The table below lists the onset of strong absorption, extinction coefficient at 589 nm and median optical transition energy of 6 crystals that contain beryllium, all calculated with mBJ in VASP 6.6.1. The geometry of each crystal comes from an earlier relaxation with HSE06.

| crystal | onset of absorption above 10 per μm (eV) | extinction coefficient at 589 nm | median optical transition energy (eV) |
|---|---|---|---|
| BeO (P4_2/mnm) | 10.07 | 0.000 | 16.9 |
| BeS (P4_2/mnm) | 6.41 | 0.000 | 8.5 |
| BeGeP2 (I-42d) | 3.29 | 0.000 | 5.3 |
| MgBe3Ge4P8 (C2) | 3.07 | 0.004 | 5.2 |
| MgBeGe2P4 (I-4) | 2.82 | 0.007 | 5.2 |
| Mg3BeGe4P8 (C2) | 2.80 | 0.012 | 5.1 |

Of all the crystals listed, BeO has the highest median optical transition energy (16.9 eV) and Mg3BeGe4P8 the lowest (5.1 eV). If we compare the onset of strong absorption with the median optical transition energy, we find that the two rise together for the most part.